This screening covered 8 crystals that contain hafnium. Their bulk modulus, transverse speed of sound and Young's modulus were computed with MACE-MPA-0 in MACE and are collected in the table.

<table>
<tr><th>crystal</th><th>structure</th><th>bulk modulus (GPa)</th><th>transverse speed of sound (km/s)</th><th>Young's modulus (GPa)</th></tr>
<tr><td>Zr2Hf3TiN6</td><td>C2/m</td><td>269.9</td><td>3.619</td><td>342.62</td></tr>
<tr><td>ZrHf2Ti3N6</td><td>Cm</td><td>259.4</td><td>3.904</td><td>336.14</td></tr>
<tr><td>Zr2HfNbO8</td><td>P2/m</td><td>248.5</td><td>3.595</td><td>250.50</td></tr>
<tr><td>Hf3CrN4</td><td>Pm-3m</td><td>243.4</td><td>2.988</td><td>279.96</td></tr>
<tr><td>Ca2HfGeO6</td><td>Fm-3m</td><td>171.3</td><td>3.338</td><td>173.15</td></tr>
<tr><td>Mg4HfSiO8</td><td>C2/m</td><td>145.9</td><td>4.035</td><td>193.39</td></tr>
<tr><td>SrHfRu2Si2</td><td>P4mm</td><td>88.4</td><td>2.381</td><td>105.71</td></tr>
<tr><td>Hf3As2S3</td><td>P-62m</td><td>87.6</td><td>2.016</td><td>87.36</td></tr>
</table>

Crystals with a higher Young's modulus tend to have a higher bulk modulus as well, though not without exceptions. The rule does not hold for every pair. Although Hf3CrN4 has the higher Young's modulus (279.96 GPa, compared with 250.50 GPa for Zr2HfNbO8), its bulk modulus of 243.4 GPa is lower than the 248.5 GPa of Zr2HfNbO8.